I ran revPBE calculations in ABINIT for 6 crystals of three elements and collected their band gaps in the table below. A note on structures. These were relaxed with r2SCAN before the calculations here. The mean atomic mass is listed for reference. It was not computed. It is fixed by the formula.

| crystal | mean atomic mass (u) | band gap (eV) |
|---|---|---|
| Si2CO6 (C222) | 18.24 | 6.4 |
| MgZnO2 (R3m) | 30.42 | 1.9 |
| ZrSiC2 (P6_3mc) | 35.83 | 0.9 |
| ZrNbO4 (P-4m2) | 41.35 | 0.0 |
| NaBiS2 (R-3m) | 74.02 | 1.5 |
| Pb2SeS (P4/mmm) | 131.36 | 0.4 |

The mean atomic mass and the band gap tend to move in opposite directions in this table. A crystal with a higher mean atomic mass will most often have a smaller band gap. A few may break the pattern. The trend does not hold for every pair. Compare NaBiS2 with ZrSiC2. The mean atomic mass of NaBiS2 is 74.02 u, that of ZrSiC2 is 35.83 u. But the band gap of NaBiS2 is larger, at 1.5 eV against 0.9 eV. For Si2CO6 the band gap is 6.4 eV. No crystal in the table goes above that. For ZrNbO4 it is 0.0 eV, and none goes below.